## Crystals that contain sulfur: elastic constant C12 and entropy at 298 K

The following values of elastic constant C12 and entropy at 298 K were obtained by calculation for 9 crystals that contain sulfur. All calculations used PBEsol as implemented in VASP.

```
crystal    structure  C12 (GPa)  entropy at 298 K (J/(K·mol of atoms))
CuBS2          I-42d       98.7                                     20
SnPb2Se2S       I4mm       58.9                                     47
Cd3HgS4        P-43m       55.6                                     38
CdZnS2          P3m1       51.8                                     33
Zn2CdS3         P3m1       50.2                                     32
ZnCdSeS          R3m       42.0                                     37
Cd4Se3S        P-4m2       34.5                                     41
CsLuS2          R-3m       23.0                                     38
NaLiS         P4/nmm        7.6                                     26
```

Of all entries, CuBS2 has the highest elastic constant C12 (98.7 GPa) and NaLiS the lowest (7.6 GPa). The entropy at 298 K does not follow the elastic constant C12 in any evident way here.